## Computed formation energy and elastic constant C11 for a set of crystals that contain germanium

For 11 crystals that contain germanium, the formation energy and elastic constant C11 were calculated with SevenNet-0 in SevenNet 0.13.0 and are given in the table.

| crystal | structure | formation energy (eV/atom) | C11 (GPa) |
|---|---|---|---|
| CrFeCoGe | F-43m | -0.1503 | 225 |
| CsLaGe2O6 | P4/mmm | -1.9597 | 222 |
| MgGeO2 | R-3m | -1.5729 | 213 |
| Si3GeSn2C4 | P3m1 | 0.2530 | 204 |
| Mg4SiGeO8 | P3m1 | -2.5513 | 151 |
| NiPdSiGe | P4mm | -0.3433 | 151 |
| Pd4Si3Ge | R3 | -0.4810 | 123 |
| Ge3Te2Se | I4/mmm | -0.1334 | 105 |
| Si4GeSn3 | R3 | 0.2758 | 69 |
| SiGeO4 | I-4 | -2.2425 | 66 |
| Si6GeCO16 | P-4 | -2.4338 | 61 |

Elastic constant C11 ranges from 61 GPa for Si6GeCO16 to 225 GPa for CrFeCoGe. In this table, formation energy and elastic constant C11 show no clear relation.